**Results on band gap, lattice parameter a and formation energy for crystals of space group P31m**

For 10 crystals of space group P31m, band gap, lattice parameter a and formation energy were calculated with the unnamed code at the PBE+D3(BJ) level, and the results are collected below. As for the mean atomic mass, it is given by the formula rather than computed. Usually, PBE+D3(BJ) gives band gaps that are smaller than those measured.

| crystal | band gap (eV) | mean atomic mass (u) | a (Å) | formation energy (eV/atom) |
|---|---|---|---|---|
| Pt6Te6SeS5 | 0.000 | 120.85 | 6.66 | -0.37 |
| Zn6Bi3BrCl2 | 0.000 | 97.50 | 7.86 | -0.11 |
| AlGa2In9Te3Se9 | 0.459 | 95.56 | 7.00 | -0.43 |
| Hf3Sn3TeSe5S6 | 0.280 | 89.25 | 6.45 | -0.93 |
| Ga12Te9SeS2 | 0.403 | 88.67 | 6.90 | -0.36 |
| Zn6Sb3BrCl2 | 0.000 | 75.70 | 7.60 | -0.22 |
| Zn6As3BrCl2 | 0.000 | 63.99 | 7.11 | -0.36 |
| TaNb5Se3O9 | 0.000 | 57.02 | 5.29 | -1.80 |
| Zn6P3Br2Cl | 0.000 | 56.70 | 6.88 | -0.42 |
| Zn6P3BrCl2 | 0.000 | 53.00 | 6.86 | -0.42 |

Ranked by lattice parameter a, Zn6Bi3BrCl2 stands at the top with 7.86 Å and TaNb5Se3O9 at the bottom with 5.29 Å. As a rule, a higher formation energy goes along with a larger lattice parameter a in this table. The trend does not hold for Pt6Te6SeS5 and AlGa2In9Te3Se9. Although Pt6Te6SeS5 has the higher formation energy (-0.37 eV/atom against -0.43 eV/atom), its lattice parameter a is smaller: 6.66 Å against 7.00 Å. For Zn6P3BrCl2 6.86 Å, Zn6As3BrCl2 7.11 Å, Zn6Sb3BrCl2 7.60 Å, Zn6Bi3BrCl2 7.86 Å, the lattice parameter a increases steadily as one element moves down its group. Averaged over the 5 crystals that contain selenium, the lattice parameter a is 6.46 Å, compared with 7.26 Å for all others.